**Results for sheets that contain boron: band gap, layer spacing and mean nearest-neighbour distance**

Calculations with LDA in CP2K were carried out for 7 sheets that contain boron, and the resulting band gap, layer spacing and mean nearest-neighbour distance are collected below.

| crystal | form | band gap (eV) | layer spacing (Å) | mean nearest-neighbour distance (Å) |
|---|---|---|---|---|
| NiBBiN | 2 layers | 0.0 | 7.79 | 1.86 |
| GaB3AsN3 | 2 layers | 0.0 | 6.65 | 1.56 |
| B2TeC | 2 layers | 0.0 | 6.25 | 1.78 |
| B4PN3 | 3 layers | 2.5 | 3.81 | 1.50 |
| BSb | turned 180°, Sb over Sb | 0.0 | 3.78 | 2.12 |
| BAs | 4 layers | 0.0 | 3.66 | 1.93 |
| BN | 5 layers | 4.3 | 3.26 | 1.44 |

Of the crystals listed, BSb has the largest mean nearest-neighbour distance, at 2.12 Å, and BN the smallest, at 1.44 Å. A larger mean nearest-neighbour distance mostly goes with a smaller band gap.